Results for crystals of space group P-43m: mean nearest-neighbour distance, Poisson's ratio, formation energy and Grüneisen parameter

The table lists mean nearest-neighbour distance, Poisson's ratio, formation energy and Grüneisen parameter for 8 crystals of space group P-43m. We compute all values with r2SCAN in VASP 6.6.1.

```
crystal	mean nearest-neighbour distance (Å)	Poisson's ratio	formation energy (eV/atom)	Grüneisen parameter at 300 K
Mg4Te3Se	2.6795	0.3384	-1.1461	0.59
Mg4TeSe3	2.6110	0.3390	-1.3491	0.61
Cu3AsSe4	2.3950	0.3489	-0.1938	1.13
Cu3PSe4	2.3485	0.3355	-0.1756	1.29
SiGe3C4	1.9314	0.1760	0.1484	0.83
Si3GeC4	1.9019	0.1631	-0.1876	0.77
Ga3BN4	1.7522	0.2374	-0.6394	0.97
GaB3N4	1.6513	0.1935	-0.8403	1.03
```

We see a general tendency for a larger mean nearest-neighbour distance to go with a higher Poisson's ratio. Mg4Te3Se and Cu3AsSe4 do not fit the tendency. With the larger mean nearest-neighbour distance (2.6795 Å against 2.3950 Å), Mg4Te3Se still has the lower Poisson's ratio (0.3384 against 0.3489).